Computed lattice parameter c and density for a set of crystals of space group C2/c that contain oxygen

We calculated the lattice parameter c and density of 8 crystals of space group C2/c that contain oxygen at the HSE06 level with the unnamed code. The values are listed in the table below. Unlike the other columns, the mean atomic mass is obtained from the formula alone and not from the calculations.

| crystal | mean atomic mass (u) | c (Å) | density (g/cm³) |
|---|---|---|---|
| CaO2 | 24.03 | 6.687 | 3.220 |
| V2O5 | 25.98 | 5.393 | 4.221 |
| SrCoGe2O6 | 38.78 | 5.508 | 5.087 |
| LaNbO4 | 49.30 | 5.243 | 5.872 |
| YTaO4 | 55.64 | 5.049 | 7.563 |
| LaBiO4 | 68.65 | 5.304 | 7.748 |
| Ta2O5 | 63.13 | 5.539 | 8.726 |
| BiO2 | 80.33 | 5.707 | 9.171 |

Within this set, the mean atomic mass shows no systematic dependence on the lattice parameter c. Across the table, the lattice parameter c is largest for CaO2 (6.687 Å) and smallest for YTaO4 (5.049 Å). A similar lattice parameter c does not imply a similar mean atomic mass: SrCoGe2O6 and Ta2O5 have a lattice parameter c of 5.508 Å and 5.539 Å respectively, whereas their mean atomic masses are 38.78 u and 63.13 u.